The table lists the electron affinity and minimum direct gap of 7 sheets that contain sulfur, calculated with LDA in GPAW 26.7.0 with local orbitals. All structures used here had first been relaxed with r2SCAN+D3(BJ).

```
crystal           form  electron affinity (eV)  minimum direct gap (eV)
Hf2TiS6       2 layers                    5.90                     0.49
WS3           2 layers                    4.75                     1.18
SiS       single layer                    4.58                     0.18
Bi2S3     single layer                    5.40                     1.44
WMoTe2S2      2 layers                    4.13                     1.21
TiS3          3 layers                    5.36                     0.17
ZrHfSe3S      2 layers                    5.55                     0.39
```

Between minimum direct gap and electron affinity, the values in the table reveal no clear connection. The largest minimum direct gap in the table belongs to Bi2S3, the smallest minimum direct gap to TiS3.